Values of density and volume per atom for 10 crystals of three elements are given below. They were calculated with SevenNet 0.13.0 at the SevenNet-l3i5 level. Unlike the other columns, the mean atomic mass follows directly from the formula.

| crystal | structure | mean atomic mass (u) | density (g/cm³) | volume per atom (Å³) |
|---|---|---|---|---|
| TiFeS2 | P-3m1 | 42.0 | 4.9 | 14.25 |
| LuBO3 | R-3c | 46.8 | 6.8 | 11.35 |
| Zr4CN3 | Cmmm | 52.4 | 6.9 | 12.52 |
| BiVO4 | I4_1/a | 54.0 | 6.8 | 13.15 |
| ZrHfO4 | P2_12_12_1 | 55.6 | 7.7 | 11.97 |
| La3LuO6 | P3m1 | 68.8 | 7.3 | 15.65 |
| HfMoC2 | R-3m | 74.6 | 10.8 | 11.42 |
| TaNbP2 | Pmmn | 84.0 | 8.6 | 16.21 |
| GaNi2Bi | Pmn2_1 | 99.0 | 10.2 | 16.10 |
| Ir3Sn2S2 | R-3m | 125.5 | 11.2 | 18.53 |

In most cases, the crystal with the higher mean atomic mass also has the higher density. An exception: BiVO4 has a higher mean atomic mass than Zr4CN3 (54.0 u against 52.4 u), yet its density of 6.8 g/cm³ is lower than the 6.9 g/cm³ of Zr4CN3.